**Table of calculated Poisson's ratio and maximum zone-centre phonon frequency without LO shift: crystals that contain lead**

Calculations with r2SCAN+rVV10 in the unnamed code were carried out for 15 crystals that contain lead. The resulting Poisson's ratio and maximum zone-centre phonon frequency without LO shift are summarized in the table. It should be kept in mind that the mean atomic mass follows from the formula and is not a calculated result.

```
crystal      structure  Poisson's ratio  max. phonon at Γ, no LO shift (cm⁻¹)  mean atomic mass (u)
BaPbO2            R-3m             0.35                                511.91                 94.13
PbSbS2Br          C2/m             0.33                                297.42                 94.60
PbSeO3          P2_1/m             0.32                                793.68                 66.83
ZrTiPb2O6         P4mm             0.31                                806.03                 64.95
HfTiPb2O6         P4mm             0.31                                789.23                 73.68
Pb3BPO3       P6_3/mmc             0.30                               1197.89                 88.92
CdPbI4            P3m1             0.30                                139.29                137.87
TiSnPb2O6         P4mm             0.29                                772.27                 67.70
SnPb2I6          P-3m1             0.29                                144.38                143.83
MgPbO3             R3c             0.27                                592.04                 55.90
PbS          rock salt             0.27                                 61.78                119.63
Ge3Pb            P-4m2             0.26                                248.14                106.27
Ba2TiPbO6         P4mm             0.25                                730.66                 62.57
HfAl2PbO6       P4/mmm             0.24                                867.53                 53.56
PbAs2Te2Se2       R-3m             0.24                                213.80                110.03
```

The maximum zone-centre phonon frequency without LO shift and the Poisson's ratio do not appear to be related in any systematic way here.